## Mean nearest-neighbour distance, minimum optical phonon frequency and formation energy in a set of crystals that contain nickel

The values in the following table are mean nearest-neighbour distance, minimum optical phonon frequency and formation energy for 7 crystals that contain nickel, all computed with optB88-vdW in SIESTA.

```json
[
  {"crystal": "TiZnNi2", "structure": "Pmmm", "mean nearest-neighbour distance (Å)": 2.5372, "min. optical phonon at Γ (cm⁻¹)": 158.51, "formation energy (eV/atom)": -0.424},
  {"crystal": "NiPtRu2", "structure": "Pmmm", "mean nearest-neighbour distance (Å)": 2.5609, "min. optical phonon at Γ (cm⁻¹)": 122.93, "formation energy (eV/atom)": 0.118},
  {"crystal": "ZnNi2Re", "structure": "Pmmm", "mean nearest-neighbour distance (Å)": 2.5608, "min. optical phonon at Γ (cm⁻¹)": 84.37, "formation energy (eV/atom)": -0.065},
  {"crystal": "V6NiCu", "structure": "Pm-3", "mean nearest-neighbour distance (Å)": 2.3907, "min. optical phonon at Γ (cm⁻¹)": 147.73, "formation energy (eV/atom)": -0.062},
  {"crystal": "Zn2Ni2SbAs", "structure": "P4mm", "mean nearest-neighbour distance (Å)": 2.5872, "min. optical phonon at Γ (cm⁻¹)": 90.87, "formation energy (eV/atom)": -0.044},
  {"crystal": "FeCoNiPt", "structure": "Pmmm", "mean nearest-neighbour distance (Å)": 2.5821, "min. optical phonon at Γ (cm⁻¹)": 127.28, "formation energy (eV/atom)": -0.132},
  {"crystal": "NiSi2", "structure": "fluorite", "mean nearest-neighbour distance (Å)": 2.3752, "min. optical phonon at Γ (cm⁻¹)": 294.56, "formation energy (eV/atom)": -0.236}
]
```

The highest minimum optical phonon frequency in the table belongs to NiSi2 (294.56 cm⁻¹), the lowest to ZnNi2Re (84.37 cm⁻¹). On the whole, the minimum optical phonon frequency falls as the mean nearest-neighbour distance rises: where the mean nearest-neighbour distance is larger, the minimum optical phonon frequency is mostly lower. FeCoNiPt and ZnNi2Re go against this tendency. FeCoNiPt has the larger mean nearest-neighbour distance (2.5821 Å against 2.5608 Å), yet its minimum optical phonon frequency is higher (127.28 cm⁻¹ against 84.37 cm⁻¹). Taking the 3 crystals that contain zinc separately, their mean minimum optical phonon frequency comes to 111.25 cm⁻¹, while the others average 173.12 cm⁻¹.